**Crystals that contain hafnium, formation energy and density of states near the Fermi level**

For 11 crystals that contain hafnium I calculated the formation energy and density of states near the Fermi level with MS2, running the calculations in VASP. The table lists the results.

| crystal | structure | formation energy (eV/atom) | DOS within 0.2 eV of the Fermi level (states/eV per atom) |
|---|---|---|---|
| Hf2TeN | Pmm2 | −0.7819 | 0.47 |
| Hf4C3N | Pm-3m | −1.2684 | 0.17 |
| Hf2TiC3 | P-3m1 | −0.9399 | 0.13 |
| ZrHfCN | P4/mmm | −1.4557 | 0.22 |
| HfTaCN | P4/mmm | −1.1666 | 0.31 |
| ZrHfN2 | P4/mmm | −1.8627 | 0.30 |
| Hf4BC3 | Pm-3m | −0.8256 | 0.26 |
| HfPtRuSi2 | I-4m2 | −0.7188 | 0.34 |
| HfTaNbN3 | P3m1 | −1.2400 | 0.40 |
| HfN | WC type | −1.4566 | 0.74 |
| HfN | wurtzite | −1.3307 | 0.67 |

I find the highest formation energy for HfPtRuSi2 (−0.7188 eV/atom) and the lowest formation energy for ZrHfN2 (−1.8627 eV/atom). Across this table, the formation energy shows no clear dependence on the density of states near the Fermi level. I split the table into the 8 crystals that contain nitrogen and the others. The mean formation energy is −1.3203 eV/atom for the first group and −0.8281 eV/atom for the second.